Lattice parameter a, band gap and lattice parameter b of crystals of space group Cmmm that contain oxygen

This data set contains 10 crystals of space group Cmmm that contain oxygen. For each, ABINIT 10.8.3 with LDA provides the calculated lattice parameter a, band gap and lattice parameter b.

| crystal | a (Å) | band gap (eV) | b (Å) |
|---|---|---|---|
| Si3GeO8 | 5.9186 | 4.283 | 5.963 |
| Si3SnO8 | 5.9711 | 3.732 | 6.154 |
| HfSi2SnO8 | 6.2734 | 3.088 | 6.396 |
| Si2GeSnO8 | 6.0785 | 2.890 | 6.230 |
| HfSnO4 | 6.7031 | 2.468 | 6.755 |
| NaLiTa2O6 | 7.5453 | 2.382 | 7.581 |
| ZrSnO4 | 6.7427 | 2.234 | 6.807 |
| HfSiO4 | 6.2642 | 1.852 | 6.430 |
| TiSi3O8 | 5.9579 | 1.724 | 6.054 |
| HfGeO4 | 6.4316 | 1.722 | 6.555 |

A larger lattice parameter b generally goes with a larger lattice parameter a in this table. The tendency does not hold for HfSiO4 and HfSi2SnO8. Although HfSiO4 has a larger lattice parameter b (6.430 Å, against 6.396 Å for HfSi2SnO8), its lattice parameter a of 6.2642 Å is smaller than the 6.2734 Å of HfSi2SnO8.

The lattice parameter b ranges from 5.963 Å for Si3GeO8 to 7.581 Å for NaLiTa2O6. For the 6 crystals that contain silicon, the lattice parameter b averages 6.205 Å, compared with 6.925 Å for the rest. The lattice parameter b rises steadily as one element moves down its group: HfSiO4 6.430 Å, HfGeO4 6.555 Å, HfSnO4 6.755 Å.